### Volume per atom, formation energy and net spin moment per atom outside the frozen 4f shells for crystals of four elements

For 6 crystals of four elements, VASP 6.6.1 calculations at the PBE level give the volume per atom, formation energy and net spin moment per atom outside the frozen 4f shells shown below. Mean atomic masses are fixed by the formulas and need no calculation.

```
crystal       structure  mean atomic mass (u)  volume per atom (Å³)  formation energy (eV/atom)  net moment per atom, without frozen 4f (μB)
SrTb2Fe6As6        Immm                  79.3                  16.4                       -0.58                                        0.000
SmScFe4Si4         Pma2                  53.1                  14.1                       -0.57                                        0.002
Pr3Ni2Au6Ge3       Pnnm                 138.6                  20.0                       -0.54                                        0.000
Nd2Mn3Ge3Sn2       Ibam                  90.9                  20.1                       -0.33                                        0.169
Sm4Ga8Co3Hg8     P4/mmm                 127.9                  20.8                       -0.25                                        0.112
Nd6In16Fe6Ru     I4/mmm                 108.2                  22.4                       -0.10                                        0.000
```

The highest formation energy belongs to Nd6In16Fe6Ru (-0.10 eV/atom), the lowest to SrTb2Fe6As6 (-0.58 eV/atom). By and large, the crystals with the higher formation energy are also those with the larger volume per atom. SmScFe4Si4 and SrTb2Fe6As6 break the pattern. The formation energy of SmScFe4Si4 is higher (-0.57 eV/atom against -0.58 eV/atom), but its volume per atom is smaller (14.1 Å³ against 16.4 Å³).